## Calculated maximum shift of a host atom, defect formation energy and outward shift of the neighbours for phosphorus vacancies

This table gives 8 phosphorus vacancies with their maximum shift of a host atom, defect formation energy and outward shift of the neighbours, calculated in VASP with PBEsol.

| crystal | crystal structure | defect | max. shift of a host atom (Å) | defect formation energy (eV) | mean outward shift of neighbours (Å) |
|---|---|---|---|---|---|
| TiP | P6_3/mmc | P vacancy (site 2 of 2), cell of 31 atoms | 0.0 | 3.71 | 0.026 |
| TaNb3P4 | C2 | P vacancy (site 3 of 3), cell of 31 atoms | 0.0 | 4.58 | 0.010 |
| AlGa3AsP3 | R3m | P vacancy (site 3 of 3), cell of 31 atoms | 0.5 | 3.22 | -0.150 |
| In6AsP5 | C222 | P vacancy (site 1 of 3), cell of 23 atoms | 0.7 | 2.37 | -0.172 |
| AlGaInP3 | Imm2 | P vacancy (next to 2 Al and 2 Ga), cell of 29 atoms | 0.2 | 3.79 | -0.195 |
| CdSnAsP | R3m | P vacancy, cell of 27 atoms | 0.4 | 0.90 | -0.199 |
| Ga3SbP2 | I-4m2 | P vacancy, cell of 29 atoms | 0.7 | 3.01 | -0.357 |
| Ga2SbP | P3m1 | P vacancy, cell of 35 atoms | 2.2 | 1.60 | -0.557 |

On the whole, maximum shift of a host atom runs against outward shift of the neighbours: the larger the outward shift of the neighbours, the smaller the maximum shift of a host atom, with exceptions. The P vacancy in AlGa3AsP3 and the P vacancy in AlGaInP3 go against this: the P vacancy in AlGa3AsP3 has the larger outward shift of the neighbours (-0.150 Å against -0.195 Å) but the larger maximum shift of a host atom (0.5 Å against 0.2 Å). The same holds for the P vacancy in In6AsP5 and the P vacancy in CdSnAsP, with -0.172 Å and -0.199 Å for outward shift of the neighbours, and 0.7 Å and 0.4 Å for maximum shift of a host atom. So the P vacancy in In6AsP5 combines the larger outward shift of the neighbours with the larger maximum shift of a host atom. The 4 crystals that contain gallium have a mean outward shift of the neighbours of -0.315 Å, the rest -0.084 Å. Of all entries, the P vacancy in TiP has the largest outward shift of the neighbours, 0.026 Å, and the P vacancy in Ga2SbP the smallest outward shift of the neighbours, -0.557 Å. All defects are neutral, with energies referred to atoms exchanged with the pure elements.